### Results for crystals that contain nickel: volume per atom and maximum atomic spin moment

Using VASP with PBE+U, I calculated the volume per atom and maximum atomic spin moment of 17 crystals that contain nickel, and these are the values. Unlike the other columns, the mean atomic mass follows directly from the formula.

```
crystal     structure  volume per atom (Å³)  mean atomic mass (u)  max. spin moment of an atom (μB)
CsNiW2O8        P-3m1                 20.43                 57.27                              1.75
Cs2NiP2O7          Cc                 19.67                 41.54                              1.80
Eu3Ga4Ni4       I-43m                 19.36                 88.14                              6.73
CsNiSO4          Pnma                 19.16                 41.09                              0.99
RbZn3NiF9       P-6c2                 18.45                 36.52                              1.84
K2CaNiF6       P4/mmm                 15.70                 29.10                              1.84
KNiAs3O9        P-6c2                 15.69                 33.32                              1.81
K2CrNiF7         Imma                 14.90                 29.26                              2.93
KMgNiF6          Imma                 14.88                 26.23                              2.33
FeNiAu2F7        Imma                 14.02                 58.31                              4.42
BaMnNiF7           C2                 13.71                 38.39                              3.82
SrCrNiO4         Pmmn                 12.82                 37.47                              2.26
Na2Ni2B2O7         Cc                 12.28                 22.84                              2.06
NbNi3Ag2O8       R-3m                 12.21                 43.77                              1.67
CaCr2Ni2O8         P1                 12.11                 29.96                              1.78
Ni2P3O10       P2_1/m                 11.72                 24.69                              1.85
Ni4W3MoO16         C2                 11.15                 47.43                              1.80
```

The maximum atomic spin moment ranges from 0.99 μB for CsNiSO4 to 6.73 μB for Eu3Ga4Ni4. The maximum atomic spin moment and the mean atomic mass do not appear to be related in any clear way here. These calculations do not show whether all of these crystals can be made, and some of them exist only on paper.